For 9 crystals that contain nitrogen, we collect here the basal-plane lattice thermal conductivity at 300 K, effective hole mass and mean nearest-neighbour distance as calculated with r2SCAN using the unnamed code.

| crystal | basal-plane lattice thermal conductivity at 300 K (W/(m K)) | hole mass (mₑ) | mean nearest-neighbour distance (Å) |
|---|---|---|---|
| Ga5InN6 (P3m1) | 113 | 0.6 | 1.96 |
| AlGa2In2N5 (I-4m2) | 96 | 0.3 | 1.98 |
| YSc3InN5 (R3m) | 12 | 0.4 | 2.29 |
| ScGa5N6 (P3m1) | 110 | 0.6 | 1.96 |
| Sc2AlIn2N5 (R-3m) | 9 | 0.7 | 2.22 |
| AlGaIn4N6 (P3m1) | 61 | 0.2 | 2.04 |
| ScIn5N6 (P3m1) | 76 | 0.3 | 2.14 |
| Al3Ga2InN6 (P3m1) | 126 | 0.8 | 1.92 |
| ScAl5N6 (P3m1) | 141 | 1.4 | 1.91 |

Looking down the table, the crystals with a larger mean nearest-neighbour distance mostly show a lower basal-plane lattice thermal conductivity at 300 K. Still, there are departures from the trend, such as YSc3InN5 and Sc2AlIn2N5. Here YSc3InN5 has the larger mean nearest-neighbour distance, at 2.29 Å against 2.22 Å, while its basal-plane lattice thermal conductivity at 300 K is higher, at 12 W/(m K) against 9 W/(m K). Of all entries, ScAl5N6 shows the highest basal-plane lattice thermal conductivity at 300 K, 141 W/(m K), and Sc2AlIn2N5 the lowest, 9 W/(m K). The mean basal-plane lattice thermal conductivity at 300 K is 101 W/(m K) among the 5 crystals that contain gallium and 60 W/(m K) among the rest.